# Table of volume per atom and density for crystals of four elements

We look at 16 crystals of four elements in this table. The volume per atom and density were calculated with SevenNet-l3i5, using SevenNet. No calculation is behind the mean atomic mass. You can read it off the formula.

```json
[
  {"crystal": "NaNb2HO6 (R3)", "volume per atom (Å³)": 12.398, "density (g/cm³)": 4.10, "mean atomic mass (u)": 30.6},
  {"crystal": "V2HgP4O14 (P-1)", "volume per atom (Å³)": 13.122, "density (g/cm³)": 3.92, "mean atomic mass (u)": 31.0},
  {"crystal": "NaScRu2O6 (I-42m)", "volume per atom (Å³)": 11.317, "density (g/cm³)": 5.37, "mean atomic mass (u)": 36.6},
  {"crystal": "ZrNbGe2O8 (P-4m2)", "volume per atom (Å³)": 11.093, "density (g/cm³)": 5.71, "mean atomic mass (u)": 38.1},
  {"crystal": "AlInCu2O4 (P312)", "volume per atom (Å³)": 12.116, "density (g/cm³)": 5.70, "mean atomic mass (u)": 41.6},
  {"crystal": "Sr2MgIrO6 (Fm-3m)", "volume per atom (Å³)": 12.658, "density (g/cm³)": 6.40, "mean atomic mass (u)": 48.8},
  {"crystal": "Sr2CuWO6 (I4/m)", "volume per atom (Å³)": 12.986, "density (g/cm³)": 6.63, "mean atomic mass (u)": 51.9},
  {"crystal": "YScIn2N4 (Cm)", "volume per atom (Å³)": 13.139, "density (g/cm³)": 6.63, "mean atomic mass (u)": 52.4},
  {"crystal": "TaFeSn2O6 (Fm-3m)", "volume per atom (Å³)": 12.938, "density (g/cm³)": 7.32, "mean atomic mass (u)": 57.0},
  {"crystal": "LiGaTeS (P3m1)", "volume per atom (Å³)": 21.061, "density (g/cm³)": 4.66, "mean atomic mass (u)": 59.1},
  {"crystal": "Al4Co2NiPt (P4/mmm)", "volume per atom (Å³)": 12.495, "density (g/cm³)": 7.97, "mean atomic mass (u)": 59.9},
  {"crystal": "AlRuBi2O6 (C2/m)", "volume per atom (Å³)": 12.177, "density (g/cm³)": 8.76, "mean atomic mass (u)": 64.2},
  {"crystal": "In2Ag2SO3 (Pm)", "volume per atom (Å³)": 16.493, "density (g/cm³)": 6.61, "mean atomic mass (u)": 65.7},
  {"crystal": "La2MnFeSi2 (P-4m2)", "volume per atom (Å³)": 19.831, "density (g/cm³)": 6.21, "mean atomic mass (u)": 74.1},
  {"crystal": "Zr4Ti4CuAg3 (I4mm)", "volume per atom (Å³)": 18.915, "density (g/cm³)": 6.90, "mean atomic mass (u)": 78.6},
  {"crystal": "Pb6Te3Se2S (C2)", "volume per atom (Å³)": 32.160, "density (g/cm³)": 7.81, "mean atomic mass (u)": 151.3}
]
```

The volume per atom spans a range from 11.093 Å³ for ZrNbGe2O8 to 32.160 Å³ for Pb6Te3Se2S. Crystals with a higher mean atomic mass tend to have a larger volume per atom as well.

AlRuBi2O6 and V2HgP4O14 break the pattern. AlRuBi2O6 has the higher mean atomic mass, at 64.2 u against 31.0 u. Its volume per atom, 12.177 Å³, is smaller than the 13.122 Å³ of V2HgP4O14. Compare ZrNbGe2O8 with NaNb2HO6 as well. For ZrNbGe2O8, the mean atomic mass is higher: 38.1 u against 30.6 u. The volume per atom of ZrNbGe2O8 is smaller all the same, with 11.093 Å³ against 12.398 Å³. Compare LiGaTeS with Al4Co2NiPt. The mean atomic mass is almost equal (59.1 u and 59.9 u). The volume per atom is not: 21.061 Å³ for LiGaTeS, 12.495 Å³ for Al4Co2NiPt. The mean volume per atom is 23.238 Å³ for the 3 crystals that contain sulfur. It is 13.476 Å³ for all the others.